### The density of states near the Fermi level and substitution energy of titanium-doped crystals from calculation

Using Quantum ESPRESSO 7.5, I obtained the density of states near the Fermi level and substitution energy of 10 titanium-doped crystals at the PBEsol level. These calculated values are listed in the table.

| crystal | crystal structure | defect | DOS within 0.4 eV of the Fermi level (states/eV per atom) | substitution energy (eV) |
|---|---|---|---|---|
| ZrV2 | I4_1/amd | Ti-doped, −1.2% biaxial strain in the (001) plane, cell of 24 atoms | 1.75 | 0.11 |
| NbCo2 | cubic Laves | Ti-doped, cell of 24 atoms | 1.48 | -0.42 |
| Ta2RuW | P4/mmm | Ti-doped, cell of 32 atoms | 0.53 | -0.40 |
| SrCaZr2Al8 | R3m | Ti-doped, cell of 48 atoms | 0.49 | 0.83 |
| TaVC2 | R-3m | Ti-doped, cell of 28 atoms | 0.41 | -0.85 |
| TaMoN2 | P-6m2 | Ti-doped, cell of 36 atoms | 0.40 | -1.60 |
| ZrWCO | R3m | Ti-doped, cell of 28 atoms | 0.33 | -0.17 |
| MoGe2 | I4/mmm | Ti-doped, +1% biaxial strain in the (001) plane, cell of 27 atoms | 0.31 | -0.56 |
| YSb | rock salt | Ti-doped, cell of 32 atoms | 0.24 | 2.19 |
| WSi2 | I4/mmm | Ti-doped, cell of 27 atoms | 0.21 | -0.43 |

In this set, the density of states near the Fermi level is highest for Ti-doped ZrV2 and lowest for Ti-doped WSi2, at 1.75 states/eV per atom and 0.21 states/eV per atom respectively. Knowing the substitution energy of a crystal here gives no clear indication of its density of states near the Fermi level.

All defects are neutral, and their energies refer to atoms exchanged with the pure elements.